**Crystals of two elements: volume per atom, transverse speed of sound, bulk modulus and shear modulus**

The table lists the volume per atom, transverse speed of sound, bulk modulus and shear modulus of 10 crystals of two elements, calculated with LDA in SIESTA.

```
crystal,structure,volume per atom (Å³),transverse speed of sound (km/s),bulk modulus (GPa),shear modulus (GPa)
Si3C5,P-43m,9.062,8.3,256.3,227.2
NiPt3,Cu3Au type,13.668,2.3,295.1,103.6
NbS,I4_1md,14.969,3.9,209.4,107.8
HfCu,CsCl type,15.615,1.7,167.3,36.9
TaW,CsCl type,16.183,2.2,280.8,91.1
Li3In,Fm-3m,16.838,2.5,32.1,20.4
Li2Se,antifluorite,16.989,3.1,37.7,28.5
Nb3Ag,Fm-3m,17.088,2.0,192.1,39.4
Si7Pb,I-42m,21.772,3.6,81.2,50.9
Mg2Pb,antifluorite,26.047,2.2,42.4,26.1
```

The bulk modulus and the shear modulus tend to increase together across the table. Although NiPt3 has a higher bulk modulus than Si3C5 (295.1 GPa and 256.3 GPa), its shear modulus of 103.6 GPa is lower than the 227.2 GPa of Si3C5. TaW and NbS also run counter to the tendency. Although TaW has the higher bulk modulus, at 280.8 GPa compared with 209.4 GPa, its shear modulus of 91.1 GPa is lower than the 107.8 GPa of NbS. The bulk modulus is highest for NiPt3, at 295.1 GPa, and lowest for Li3In, at 32.1 GPa.